# Computed values of electron affinity, band gap and surface energy for films with (110) faces

The table lists the electron affinity, band gap and surface energy of 9 films with (110) faces, as calculated with LDA in SIESTA.

| crystal | crystal structure | film | electron affinity (eV) | band gap (eV) | surface energy (J/m²) |
|---|---|---|---|---|---|
| CuBr(110) | zinc blende | 6.1 Å | 4.138 | 1.2 | 0.18 |
| HgSe(110) | zinc blende | 4.3 Å | 3.958 | 1.5 | 0.37 |
| InCuSe2(110) | I-42d | 6.1 Å | 4.732 | 0.7 | 0.53 |
| GaCuSe2(110) | I-42d | 5.9 Å | 4.887 | 0.6 | 0.55 |
| InAs(110) | zinc blende | 4.4 Å | 3.715 | 1.5 | 0.56 |
| NaH(110) | rock salt | 6.8 Å | 1.346 | 2.8 | 0.59 |
| SiO2(110) | C222_1 | 4.3 Å | 3.017 | 5.7 | 0.80 |
| SrSe(110) | rock salt | 6.6 Å | 2.426 | 1.0 | 1.03 |
| SnO2(110) | rutile | 10.1 Å | 6.921 | 0.6 | 1.41 |

The electron affinity broadly runs against the band gap: where the band gap is larger, the electron affinity is mostly smaller. An exception is found in HgSe(110) and SrSe(110): although the band gap of HgSe(110) is larger (1.5 eV against 1.0 eV), its electron affinity is larger than that of SrSe(110) (3.958 eV against 2.426 eV). The electron affinity is largest for SnO2(110), at 6.921 eV, and smallest for NaH(110), at 1.346 eV.